## Crystals of space group C2/m compared by longitudinal speed of sound and band gap

The table lists the longitudinal speed of sound and band gap of 8 crystals of space group C2/m, calculated with PBEsol in GPAW.

```
crystal,longitudinal speed of sound (km/s),band gap (eV)
TaAsP,5.64,0.00
ScAlO3,8.67,4.19
NaLi2Y3S6,5.32,1.95
ScInCu2O4,5.89,1.16
Ca2BiSbO6,5.78,2.23
SiO2,10.43,5.57
NbCuO3,3.68,1.14
ReGe2,5.23,0.00
```

- In this set, the longitudinal speed of sound is highest for SiO2 (10.43 km/s) and lowest for NbCuO3 (3.68 km/s).
- Crystals with a larger band gap tend to have a higher longitudinal speed of sound as well.
- Compare NbCuO3 and TaAsP: NbCuO3 has the larger band gap, 1.14 eV against 0.00 eV, yet its longitudinal speed of sound of 3.68 km/s is lower than the 5.64 km/s found for TaAsP.